Calculated shear modulus and band gap of crystals that contain oxygen

The following table collects calculated values of the shear modulus and band gap for 9 crystals that contain oxygen. Each value was obtained with PBEsol, as implemented in VASP.

| crystal | structure | shear modulus (GPa) | band gap (eV) |
|---|---|---|---|
| TiSi3O8 | Cmmm | 172.82 | 1.71 |
| HfGeSn2O8 | Pmmm | 95.72 | 1.23 |
| WSO2 | P4/mmm | 92.64 | 0.00 |
| LuYAl2O6 | R3 | 83.07 | 4.08 |
| CaZnO2 | P4/mmm | 79.39 | 0.76 |
| ZrGeO4 | P4/nbm | 77.83 | 3.58 |
| MgZnCdSnO4 | Pmmm | 53.53 | 0.00 |
| Ba2WTeO8 | I-4 | 24.46 | 3.01 |
| Si2GeSnO8 | C2 | 21.52 | 3.38 |

In this table, the shear modulus and the band gap show no clear relation.